## Calculated formation energy and density of crystals of space group Fdd2

This page collects calculated formation energy and density for 12 crystals of space group Fdd2. The calculations used PET-OMAD-S as implemented in UPET. The mean atomic mass is not a calculated result. It follows from the formula.

```
crystal    formation energy (eV/atom)  mean atomic mass (u)  density (g/cm³)
TaNb2P3                        -1.079                  76.6              8.2
Nb4AsP3                        -1.002                  67.4              7.0
NaBiS2                         -0.759                  74.0              5.3
TiSiGe                         -0.583                  49.5              5.6
NaLiH4N2                       -0.475                   7.7              1.4
Hf2Al3                         -0.422                  87.6              8.2
AlGaInAs3                      -0.301                  72.7              4.9
TiWSn4                         -0.099                 117.8              9.4
As2Se5                          0.018                  77.8              4.5
TiAl3WSn                        0.063                  71.9              6.2
P2Se5                           0.115                  65.3              3.9
ZnPCN                           0.252                  30.6              2.9
```

Across the table the density ranges from 1.4 g/cm³ for NaLiH4N2 to 9.4 g/cm³ for TiWSn4. There is a general tendency for the mean atomic mass to be higher in crystals where the density is higher. Compare Nb4AsP3 and As2Se5: the density of Nb4AsP3 is higher (7.0 g/cm³ against 4.5 g/cm³), while its mean atomic mass of 67.4 u is lower than the 77.8 u of As2Se5. Density equals mean atomic mass divided by volume per atom. The atoms of As2Se5 are heavier than those of Nb4AsP3, but they also occupy more space, 29.0 Å³ against 16.0 Å³, which makes As2Se5 the less dense of the two.

These calculations say nothing about whether each crystal can be made. Some of them have never been more than hypothetical.